# Table of formation energy, volume per atom and product of resistivity and mean free path for crystals of two elements

Below are the formation energy, volume per atom and product of resistivity and mean free path for 10 crystals of two elements. I computed every value with PBEsol in the unnamed code.

\begin{tabular}{lrrrr}
\hline
crystal & structure & formation energy (eV/atom) & volume per atom (Å³) & resistivity × mean free path (×10⁻¹⁶ Ω m²) \\
\hline
InSb & CsCl type & 0.0914 & 25.9 & 6.8 \\
TiNb & CsCl type & 0.0676 & 16.8 & 3.9 \\
CuSn2 & CdI2 type & 0.0654 & 21.4 & 7.9 \\
Ta3Nb & P4/mmm & 0.0050 & 17.6 & 4.2 \\
Al5Cu & Pmmm & -0.0275 & 15.2 & 6.4 \\
TiCu & CsCl type & -0.0575 & 14.0 & 10.6 \\
AlAg5 & P-62m & -0.0709 & 16.3 & 10.5 \\
NbZn2 & cubic Laves & -0.1917 & 14.4 & 17.2 \\
LaAl & Cmcm & -0.3115 & 28.2 & 23.5 \\
Ta2C & R-3m & -0.5235 & 13.7 & 11.1 \\
\hline
\end{tabular}

I get the smallest product of resistivity and mean free path for TiNb (3.9 ×10⁻¹⁶ Ω m²) and the largest product of resistivity and mean free path for LaAl (23.5 ×10⁻¹⁶ Ω m²). I see a tendency for the product of resistivity and mean free path to be smaller where the formation energy is higher. One exception is InSb: its formation energy is higher than that of Ta3Nb (0.0914 eV/atom against 0.0050 eV/atom), yet its product of resistivity and mean free path is larger (6.8 ×10⁻¹⁶ Ω m² against 4.2 ×10⁻¹⁶ Ω m²).